### Crystals of space group I-4: minimum direct gap and volume per atom

For 16 crystals of space group I-4, the table gives the minimum direct gap and volume per atom. These are calculated values, obtained with r2SCAN in VASP. Unlike the other columns, the mean atomic mass comes from the formula alone and needs no calculation.

| crystal | minimum direct gap (eV) | volume per atom (Å³) | mean atomic mass (u) |
|---|---|---|---|
| TiSnS4 | 1.6 | 26.854 | 49 |
| MgCuAgSiS4 | 1.9 | 19.988 | 44 |
| HfGe5N8 | 1.9 | 11.976 | 47 |
| ZrZnCu2Se4 | 1.4 | 23.120 | 75 |
| Al4InSb4P | 1.8 | 28.330 | 74 |
| HfSi5N8 | 4.0 | 10.434 | 31 |
| Sc2TaNbO8 | 4.2 | 10.965 | 41 |
| ZnIn2Se4 | 1.5 | 27.462 | 87 |
| ScTlAg2S4 | 1.2 | 24.900 | 74 |
| Si2Ge4SnPb | 0.3 | 25.185 | 84 |
| ScAsO4 | 5.4 | 22.562 | 31 |
| InCu2BTe4 | 1.1 | 25.883 | 95 |
| SiGeSn2O8 | 2.4 | 10.075 | 39 |
| ZnAg2SiTe4 | 1.1 | 29.836 | 102 |
| ZnCu2GeS4 | 1.0 | 18.518 | 49 |
| Ti2SiGeO8 | 3.0 | 9.186 | 27 |

The largest volume per atom in the table belongs to ZnAg2SiTe4, at 29.836 Å³. At the other end, Ti2SiGeO8 has the smallest volume per atom, at 9.186 Å³. As a rough rule in this set, the larger the volume per atom, the higher the mean atomic mass, with some pairs breaking the pattern. A case that breaks the pattern is TiSnS4. Its volume per atom of 26.854 Å³ is larger than the 23.120 Å³ of ZrZnCu2Se4, and yet its mean atomic mass, at 49 u, is lower than the 75 u of ZrZnCu2Se4. A mean volume per atom of 13.197 Å³ is found for the 4 crystals that contain oxygen, against 22.707 Å³ for the remaining ones.